For 12 crystals that contain antimony, the shear modulus and minimum optical phonon frequency given below were obtained from PBEsol calculations carried out in the unnamed plane-wave code.

| crystal | structure | shear modulus (GPa) | min. optical phonon at Γ (cm⁻¹) |
|---|---|---|---|
| NbAl2SbO8 | Cm | 75.56 | 115 |
| Ca4Sb2O | I4/mmm | 35.30 | 75 |
| Ga2SbAsP2 | Imm2 | 26.07 | 60 |
| Ga4Sb3P | P-43m | 34.15 | 56 |
| Al2Ga4SbAs5 | Pm | 38.49 | 48 |
| ZnAlSbTe | R3m | 26.44 | 44 |
| AlInBSb3 | Cm | 32.65 | 41 |
| In2BSb3 | Imm2 | 28.39 | 32 |
| Al7Sb3As4 | R3m | 33.83 | 32 |
| In5SbAsP3 | R3m | 26.38 | 28 |
| AlGa2In2Sb5 | R3m | 24.39 | 26 |
| In4CdSb4S | R3m | 19.55 | 24 |

- The highest minimum optical phonon frequency in the table belongs to NbAl2SbO8 (115 cm⁻¹), the lowest minimum optical phonon frequency to In4CdSb4S (24 cm⁻¹).
- A higher shear modulus is, for most entries, accompanied by a higher minimum optical phonon frequency.
- Al7Sb3As4 and Ga2SbAsP2 run counter to this tendency. With 33.83 GPa, Al7Sb3As4 has a higher shear modulus than Ga2SbAsP2 with 26.07 GPa, but a lower minimum optical phonon frequency: 32 cm⁻¹ compared with 60 cm⁻¹.
- The 5 crystals that contain indium have a mean minimum optical phonon frequency of 30 cm⁻¹, compared with 61 cm⁻¹ for the others.

Not all of these crystals are necessarily makeable, and calculations of this kind do not decide the matter. Some exist only on paper.